**Values of mean nearest-neighbour distance and density across crystals of four elements**

What follows are 16 crystals of four elements with their mean nearest-neighbour distance and density. Every value comes from our own LDA calculations in VASP.

<table>
<tr><th>crystal</th><th>mean nearest-neighbour distance (Å)</th><th>density (g/cm³)</th></tr>
<tr><td>ZrCr2MoN4 (P-3m1)</td><td>2.062</td><td>7.823</td></tr>
<tr><td>YSc3AlN5 (Cm)</td><td>2.144</td><td>4.804</td></tr>
<tr><td>Al2GaAg3Se6 (C2)</td><td>2.446</td><td>5.428</td></tr>
<tr><td>Cd3BiAs2N (P-6m2)</td><td>2.432</td><td>6.674</td></tr>
<tr><td>TiNbPtRu (P4mm)</td><td>2.626</td><td>12.063</td></tr>
<tr><td>WMoSi3Ge (P4mm)</td><td>2.589</td><td>8.918</td></tr>
<tr><td>GaInAg2Te4 (I-4)</td><td>2.663</td><td>6.205</td></tr>
<tr><td>K2PtSeS (Pmmn)</td><td>2.727</td><td>5.347</td></tr>
<tr><td>VW3CN3 (P3m1)</td><td>2.134</td><td>14.148</td></tr>
<tr><td>Al2GaInO6 (R3)</td><td>1.896</td><td>5.864</td></tr>
<tr><td>HfNbV2Se8 (P2/m)</td><td>2.465</td><td>6.963</td></tr>
<tr><td>Cs2MgSbI (Cc)</td><td>3.178</td><td>4.111</td></tr>
<tr><td>Rb2KTa3O9 (P3m1)</td><td>2.156</td><td>7.831</td></tr>
<tr><td>Co3RuSi3Ge (R3)</td><td>2.315</td><td>7.927</td></tr>
<tr><td>Cd4Te2SeS (C2/m)</td><td>2.788</td><td>7.255</td></tr>
<tr><td>Lu2TiGeO6 (R3)</td><td>1.979</td><td>7.653</td></tr>
</table>

We see no clear connection between the density and the mean nearest-neighbour distance in these crystals.

These results do not show whether all the crystals here can be made. Some of them exist only on paper.